This update covers 7 point defects in crystals that contain selenium, with the distance to the site's neighbours, change in volume per atom and maximum gap near the Fermi level of each calculated with PBE+D3(BJ) in CP2K 2026.2.

| crystal | crystal structure | defect | mean distance to neighbours (Å) | change in volume (%) | max. gap near the Fermi level (eV) |
|---|---|---|---|---|---|
| Se | P3_121 | I-doped, cell of 27 atoms | 2.87 | 1.989 | 0.265 |
| GaInTeSe | R3m | 11.1% Si | 2.64 | −0.538 | 0.292 |
| Sb2TeSe2 | R3m | 14.3% Bi, +2% biaxial strain in the (0001) plane | 3.02 | −0.255 | 0.203 |
| InSb3Te3Se3 | R3m | 16.7% Sn | 2.95 | −0.635 | 0.265 |
| Cd4Te3Se | R3m | P-doped, cell of 32 atoms | 2.53 | −1.050 | 0.557 |
| MgHgSe2 | P-4m2 | S-doped, cell of 32 atoms | 2.53 | −0.888 | 0.569 |
| In2SeS | P-6m2 | 25% Cd | 2.56 | 0.615 | 0.410 |

Of the crystals in the table, S-doped MgHgSe2 has the largest maximum gap near the Fermi level, at 0.569 eV, and Sb2TeSe2 with 14.3% Bi the smallest, at 0.203 eV. Where the maximum gap near the Fermi level is larger, the distance to the site's neighbours is usually smaller.